The table lists the mean nearest-neighbour distance, work function and surface energy of 7 films that contain aluminium, which we calculate with PBEsol in VASP 6.6.1.

```
crystal         crystal structure    film  mean nearest-neighbour distance (Å)  work function (eV)  surface energy (J/m²)
Al2Ni(100)                   C2/m  19.2 Å                                2.482                4.47                    1.2
Al4RuOs(100)                 C2/m  16.7 Å                                2.580                3.08                    2.0
AlCuAg2(11-20)               P3m1   7.1 Å                                2.546                4.37                    1.2
TiAl3(100)                 I4/mmm   3.8 Å                                2.688                4.30                    1.9
Al2NiRu(110)               P4/mmm   4.2 Å                                2.467                4.84                    2.3
ZrAlNi(10-10)               P-62m  11.8 Å                                2.527                3.75                    2.3
Al3CuRu(110)                 I4mm   8.8 Å                                2.527                4.51                    1.4
```

Sorting by mean nearest-neighbour distance, we find that the work function mostly falls as the mean nearest-neighbour distance rises. A case that does not fit is the comparison of AlCuAg2(11-20) (mean nearest-neighbour distance 2.546 Å, work function 4.37 eV) with ZrAlNi(10-10) (mean nearest-neighbour distance 2.527 Å, work function 3.75 eV), where the larger mean nearest-neighbour distance is accompanied by a larger work function. TiAl3(100) has the largest mean nearest-neighbour distance in the table (2.688 Å), and Al2NiRu(110) has the smallest mean nearest-neighbour distance (2.467 Å).